## Calculated formation energy, mean nearest-neighbour distance and Grüneisen parameter for crystals that contain scandium

For 12 crystals that contain scandium, the table reports the formation energy, mean nearest-neighbour distance and Grüneisen parameter, computed at the PBEsol level in Quantum ESPRESSO.

```
crystal     structure  formation energy (eV/atom)  mean nearest-neighbour distance (Å)  Grüneisen parameter at 300 K
Sc2ZnCd       Heusler                     -0.3341                               2.9429                         1.389
ScAlAg2       Heusler                     -0.3756                               2.8185                         2.072
ScAl2     cubic Laves                     -0.4955                               2.8109                         1.520
ScZr3Ru4        Im-3m                     -0.6513                               2.7847                         1.637
ScRu        CsCl type                     -0.4903                               2.7424                         1.669
ScInCu2       Heusler                     -0.3551                               2.7315                         1.905
ScNi        CsCl type                     -0.4962                               2.7010                         1.599
Sc4AsP3         Pm-3m                     -1.5152                               2.6450                         1.460
NaScS2           R-3m                     -1.8003                               2.6410                         1.432
LaScO3          P-6m2                     -3.2714                               2.2083                         1.476
ScAlN2         P4/mmm                     -1.5651                               2.1456                         2.469
Sc2ZrB6          R-3m                     -0.9578                               2.0424                         1.256
```

In this table, the formation energy and the Grüneisen parameter show no clear relation.